Below are distance to the site's neighbours, change in volume per atom and maximum atomic spin moment of 8 point defects in crystals that contain tin, all computed with r2SCAN using the unnamed plane-wave code.

```
crystal     crystal structure                      defect  mean distance to neighbours (Å)  change in volume (%)  max. spin moment of an atom (μB)
MnPtSn           half-Heusler  Zn-doped, cell of 24 atoms                            2.672                  −0.1                               4.1
SnP2O7                    P-1  As-doped, cell of 40 atoms                            2.247                   2.7                               0.3
Al4SnO8                  C2/m                    8.33% Pb                            2.276                   5.1                               0.1
Si3Ge2SnN8                 Pm  Al-doped, cell of 28 atoms                            1.849                   2.0                               0.2
ZnSnP2                  I-42d   W-doped, cell of 32 atoms                            2.368                  −1.1                               1.0
Sn                    diamond                    3.12% Fe                            2.636                  −1.5                               3.4
SnS2                    Fd-3m                      25% Fe                            2.339                  −5.4                               2.1
MgSnAsP            I2_12_12_1  Ge-doped, cell of 32 atoms                            2.664                   0.4                               0.3
```

Where the maximum atomic spin moment is larger, the change in volume per atom is usually smaller. An exception: Zn-doped MnPtSn has the larger maximum atomic spin moment (4.1 μB against 2.1 μB for SnS2 with 25% Fe) but a larger change in volume per atom (−0.1 % against −5.4 %).